# Crystals of space group P3m1: elastic constant C33 and transverse speed of sound

For 14 crystals of space group P3m1, the elastic constant C33 and transverse speed of sound were calculated with PET-OMat-S using UPET, and the results are collected below.

```
crystal     C33 (GPa)  transverse speed of sound (km/s)
CuPd2Sn         183.5                             1.436
ZrHfCrN3        287.6                             3.820
Zr2TaSiC2       305.1                             3.752
WMoSi2C4        458.3                             3.226
MgZn5Se2S4      116.9                             2.619
ZnHgSe2          90.4                             1.698
Cs3SbAsCl9       18.9                             1.305
Ta2W4CN5        764.4                             3.761
MgCd7Se8         73.7                             1.765
NiPtIr2         400.6                             2.204
TaNbC           423.2                             2.998
CoPdPt          317.8                             2.366
Zr2TiMoN4       558.6                             4.306
AlCoAg2         175.1                             2.083
```

Of all the crystals listed, Ta2W4CN5 comes out with the highest elastic constant C33 (764.4 GPa), while Cs3SbAsCl9 has the lowest (18.9 GPa). As a rule, the transverse speed of sound and the elastic constant C33 go up together here, though not in every case. ZrHfCrN3 and TaNbC go against this: ZrHfCrN3 has a transverse speed of sound of 3.820 km/s and TaNbC one of 2.998 km/s, but the elastic constant C33 is 287.6 GPa for ZrHfCrN3 and 423.2 GPa for TaNbC, so that of ZrHfCrN3 is lower. Averaged over the 3 crystals that contain nitrogen, the elastic constant C33 is 536.9 GPa. For the rest it is 233.0 GPa.